For 8 crystals of space group Pmm2 that contain carbon, the table gives the density of states near the Fermi level and volume per atom as calculated with LAK. The calculations were run in VASP. The mean atomic mass needs no calculation of this kind, since it follows from the formula of each crystal. Whether every one of these crystals can be made is not something these calculations can tell us, and a few exist only on paper.

```
crystal	DOS within 0.2 eV of the Fermi level (states/eV per atom)	volume per atom (Å³)	mean atomic mass (u)
VWC2	0.7	10.08	65
TiWC2	0.7	10.87	64
TaWC2	0.6	11.19	97
NbWC2	0.6	11.23	75
TiNbW2C4	0.5	11.07	70
TaNb3CN3	0.4	11.28	64
Si3Ge3PbC	0.2	20.69	65
Si3Ge3SnC	0.1	20.28	54
```

On the whole, the volume per atom tends to be smaller where the density of states near the Fermi level is higher. This does not hold for NbWC2 and TiNbW2C4. Although NbWC2 has a higher density of states near the Fermi level, 0.6 states/eV per atom against 0.5 states/eV per atom, its volume per atom of 11.23 Å³ is larger than the 11.07 Å³ of TiNbW2C4. Taking the 5 crystals that contain tungsten on their own, their density of states near the Fermi level averages 0.6 states/eV per atom, against 0.2 states/eV per atom for the rest.